## Crystals of 5 elements and their volume per atom and longitudinal speed of sound

This table covers volume per atom and longitudinal speed of sound for 20 crystals of 5 elements. The numbers come from calculations. They were run in SevenNet 0.13.0 with SevenNet-0.

```
crystal	structure	volume per atom (Å³)	longitudinal speed of sound (km/s)
NaY3TeSeS3	P-6	39.492	3.63
ZnCd3HgTe4Se	C222	33.723	2.95
MgCd4HgSe3S3	Cm	27.707	3.62
CuAgHgSnSe4	Aem2	27.560	2.99
La2C2BrN4Cl	P-1	16.762	4.80
BaSrHfSnO6	R-3m	14.431	6.12
BaSrZrTiO6	Pmm2	14.122	6.37
KEuHfNbO6	P4_2/mmc	13.790	6.56
BaSrHfTiO6	Pmm2	13.767	6.08
Na3LiH8Cl4O4	C2/m	13.707	4.39
LaLuYAlO6	R3	13.592	5.85
BaSrCoNiO5	Pmmm	13.488	5.22
YScSiGeO7	P1	13.015	7.00
Na3Ta2AgSb2O12	R3	12.141	6.10
YSc4AlInN7	Cm	11.753	7.97
TiTa2Nb2MoN6	P-6	11.457	5.95
Sc2Al3InCu3O12	Cm	11.209	6.65
Mg2Zn2SiSnO8	C2/m	11.171	6.80
ZrHfSiGeO8	Pmmm	11.116	7.42
SrLi2MgP2O8	P-3	11.072	6.60
```

Among these crystals, YSc4AlInN7 has the highest longitudinal speed of sound. ZnCd3HgTe4Se has the lowest one. The longitudinal speed of sound and the volume per atom tend to move in opposite directions. A higher longitudinal speed of sound usually comes with a smaller volume per atom.

An exception is BaSrHfSnO6 compared with BaSrCoNiO5. Its longitudinal speed of sound is higher: 6.12 km/s versus 5.22 km/s. Its volume per atom is larger: 14.431 Å³ versus 13.488 Å³. NaY3TeSeS3 and MgCd4HgSe3S3 are close in longitudinal speed of sound, with 3.63 km/s and 3.62 km/s. They differ clearly in volume per atom. The values are 39.492 Å³ and 27.707 Å³.

Calculations like these leave one question open. Can each crystal actually be made? They do not say, and some crystals here are only predicted.